For this numerical experiment the band gap and effective electron mass of 7 crystals of three elements were calculated with SCAN, using GPAW 26.7.0, and the results are collected in the following table. Before these calculations, the crystal structures had been relaxed with PBEsol.

```
crystal	band gap (eV)	electron mass (mₑ)
ZnSiN2 (R3m)	1.084	0.2
Ba2SeO (P4/mmm)	1.754	0.4
ScInN2 (Pm)	1.940	0.4
SnSiO4 (P2_1/c)	2.809	0.3
NbGaO4 (C2/m)	4.140	1.7
LaLuO3 (P3m1)	4.530	1.1
Y2Si2O7 (C2/m)	5.452	0.5
```

The band gap and the effective electron mass broadly rise together: crystals whose band gap is larger usually also have a larger effective electron mass. Not all crystals follow the trend, as Y2Si2O7 and NbGaO4 show. The band gap is larger for Y2Si2O7 (5.452 eV versus 4.140 eV), but the effective electron mass of Y2Si2O7, 0.5 mₑ, is smaller than that of NbGaO4, 1.7 mₑ. Within the table, Y2Si2O7 has the largest band gap, at 5.452 eV, while ZnSiN2 has the smallest, at 1.084 eV.